For 6 crystals that contain cobalt, the Fermi velocity and density of states near the Fermi level given below were obtained from LDA calculations performed with PySCF. These calculations were performed on structures relaxed earlier with r2SCAN.

| crystal | mean Fermi velocity (×10⁵ m/s) | DOS within 0.2 eV of the Fermi level (states/eV per atom) |
|---|---|---|
| Fe2CoGe (F-43m) | 3.31 | 0.6 |
| CoSi2 (fluorite) | 7.44 | 0.3 |
| Fe2CoPb (F-43m) | 2.96 | 0.9 |
| Fe2CoSi (F-43m) | 3.70 | 0.5 |
| GaFe2Co (F-43m) | 2.90 | 0.9 |
| Fe2CoSn (F-43m) | 3.20 | 0.8 |

For most of the crystals, a higher Fermi velocity goes together with a lower density of states near the Fermi level. Along the series Fe2CoSi 0.5 states/eV per atom, Fe2CoGe 0.6 states/eV per atom, Fe2CoSn 0.8 states/eV per atom, Fe2CoPb 0.9 states/eV per atom, in which a single element is replaced by its heavier congener, the density of states near the Fermi level rises monotonically.